# Crystals of space group P-4m2 that contain phosphorus: minimum direct gap and lattice parameter a

This table covers 10 crystals of space group P-4m2 that contain phosphorus. Its columns hold the minimum direct gap and lattice parameter a, which we obtain from PBEsol+D3(BJ) calculations in GPAW 26.7.0. We obtain the mean atomic mass from the formula alone, not from the calculations.

| crystal | mean atomic mass (u) | minimum direct gap (eV) | a (Å) |
|---|---|---|---|
| RbCaInP2 | 60.5 | 1.1 | 4.5539 |
| In2AsP | 83.9 | 0.2 | 4.1853 |
| Al2SbP | 51.7 | 0.5 | 4.0678 |
| AlInP2 | 50.9 | 1.7 | 3.9742 |
| GaInP2 | 61.6 | 1.0 | 3.9703 |
| Ga2AsP | 61.3 | 1.2 | 3.9162 |
| Al2AsP | 40.0 | 1.3 | 3.9131 |
| AlGa2InP4 | 50.6 | 1.3 | 3.9071 |
| GaAlP2 | 39.7 | 1.5 | 3.8469 |
| B2AsP | 31.9 | 1.2 | 3.2621 |

RbCaInP2 has the largest lattice parameter a in the table, 4.5539 Å, and B2AsP has the smallest lattice parameter a, 3.2621 Å. Where the lattice parameter a is larger, the mean atomic mass tends to be higher too. Compare RbCaInP2 and GaInP2. The lattice parameter a of RbCaInP2 is larger, 4.5539 Å against 3.9703 Å, but its mean atomic mass is lower: 60.5 u against 61.6 u. We find a further counterexample in Al2SbP and Ga2AsP. The lattice parameter a of Al2SbP is larger (4.0678 Å compared with 3.9162 Å), but the mean atomic mass of Al2SbP is lower than that of Ga2AsP, at 51.7 u against 61.3 u. For Ga2AsP and Al2AsP, the lattice parameter a is almost equal at 3.9162 Å and 3.9131 Å, whereas the mean atomic mass comes to 61.3 u and 40.0 u. In the series B2AsP 3.2621 Å, Al2AsP 3.9131 Å, Ga2AsP 3.9162 Å, In2AsP 4.1853 Å, one element moves down a group, and the lattice parameter a rises at each step. On average, the lattice parameter a is 4.1182 Å for the 5 crystals that contain indium and 3.8012 Å for the others.